# Maximum atomic spin moment and maximum gap near the Fermi level of point defects in crystals that contain cadmium: calculated values

This table gives calculated values of the maximum atomic spin moment and maximum gap near the Fermi level for 6 point defects in crystals that contain cadmium. The calculations used HSEsol and were carried out in the unnamed plane-wave code. The atomic positions and cell shapes were taken from earlier relaxations carried out with PBEsol.

\begin{tabular}{lrrrr}
\hline
crystal & crystal structure & defect & max. spin moment of an atom (μB) & max. gap near the Fermi level (eV) \\
\hline
Cs4CdAsP & R3m & Bi-doped, cell of 28 atoms & 0.12 & 0.870 \\
Li4Cd2SiGeO8 & Pm & Li vacancy (site 1 of 2), cell of 31 atoms & 0.38 & 3.690 \\
MgZnCdO3 & P3m1 & N-doped, cell of 36 atoms & 0.60 & 0.858 \\
ScInCdO4 & R3m & middle pair of N dopants, cell of 28 atoms & 0.62 & 1.809 \\
MgZn4Cd3O8 & Cm & 25\% Cu & 0.74 & 1.805 \\
CaCdBi4O12 & Pm & Bi vacancy (site 1 of 2), cell of 35 atoms & 0.80 & 0.917 \\
\hline
\end{tabular}

Within this table, the maximum gap near the Fermi level and the maximum atomic spin moment show no clear relation to each other. Of all the entries, the Bi vacancy in CaCdBi4O12 shows the largest maximum atomic spin moment (0.80 μB), while Bi-doped Cs4CdAsP shows the smallest maximum atomic spin moment (0.12 μB).